The table lists the electron affinity, ionisation energy and band gap of 15 sheets that contain selenium, calculated with PBE+rVV10L in VASP. Relaxation of the structures was done separately, with PBE+D3(BJ).

```
crystal	form	electron affinity (eV)	ionisation energy (eV)	band gap (eV)
BiSb3Te4Se2	single layer	4.348	5.02	0.68
As2Se3	3 layers	4.491	5.16	0.67
GaSe	4 layers	4.157	5.25	1.09
PtSe2	turned 180°, Se over Se	4.545	5.38	0.83
HfSe2	4 layers	5.129	5.45	0.32
PtSnSe4	single layer	4.671	5.45	0.78
ZrSe2	2 layers	5.260	5.50	0.24
Bi2Se3	3 layers	5.157	5.53	0.37
Hf2Se3S	3 layers	5.147	5.57	0.42
GaInSe2	2 layers	4.412	5.57	1.16
Bi2TeSe2	parallel, Se over Se	4.776	5.66	0.88
HfSeS	2 layers	5.094	5.72	0.63
SnSe2	2 layers	5.322	5.96	0.63
Sn3Se4S2	single layer	5.213	5.99	0.78
Ti2SeS3	single layer	5.873	6.26	0.38
```

- The band gap ranges from 0.24 eV for ZrSe2 to 1.16 eV for GaInSe2.
- A larger band gap tends to go with a smaller electron affinity.
- Against this tendency, SnSe2 has a larger band gap than HfSe2 (0.63 eV against 0.32 eV) and yet a larger electron affinity (5.322 eV against 5.129 eV).
- One more counterexample is given by Bi2TeSe2 and BiSb3Te4Se2. The band gap of Bi2TeSe2, 0.88 eV, is larger than the 0.68 eV of BiSb3Te4Se2, yet the electron affinity of Bi2TeSe2, 4.776 eV, is larger than the 4.348 eV of BiSb3Te4Se2.
- Averaged over the 3 crystals that contain hafnium, the band gap is 0.46 eV, against 0.71 eV for the others.